## Calculation of gap between filled and empty levels and outward shift of the neighbours for point defects in crystals that contain magnesium

For 9 point defects in crystals that contain magnesium, the gap between filled and empty levels and outward shift of the neighbours were calculated with VASP at the PBE level. The results are given in the table.

```
crystal     crystal structure                                                                      defect  gap between filled and empty levels (eV)  mean outward shift of neighbours (Å)
MgGa2O4                spinel                                         Mg-on-Ga antisite, cell of 28 atoms                                     0.000                                 0.060
Mg5ZnO6                  C2/m                                  Mg vacancy (site 3 of 3), cell of 23 atoms                                     0.000                                 0.121
YMgAuPb                 I-4m2  Mg-on-Pb antisite, −1% biaxial strain in the (001) plane, cell of 32 atoms                                     0.000                                -0.007
MgO                  wurtzite                                                Mg vacancy, cell of 35 atoms                                     0.000                                 0.248
MgGeSeS                   R3m                                                 S vacancy, cell of 27 atoms                                     0.986                                -0.064
MgZn2O3                Cmc2_1                         O vacancy (next to 3 Mg and 1 Zn), cell of 23 atoms                                     1.093                                -0.048
MgZn2CdSe4              P-42m                                         Cd-on-Zn antisite, cell of 32 atoms                                     1.223                                 0.160
Mg3Zn2O5                 C2/m                         O vacancy (next to 2 Mg and 4 Zn), cell of 29 atoms                                     1.890                                -0.068
Mg2GeSnO6                  R3                                         Sn-on-Ge antisite, cell of 40 atoms                                     2.973                                 0.123
```

From the values obtained, no clear connection between the outward shift of the neighbours and the gap between filled and empty levels is found. The largest outward shift of the neighbours in the table is found for the Mg vacancy in MgO (0.248 Å), and the smallest for the O vacancy in Mg3Zn2O5 (-0.068 Å).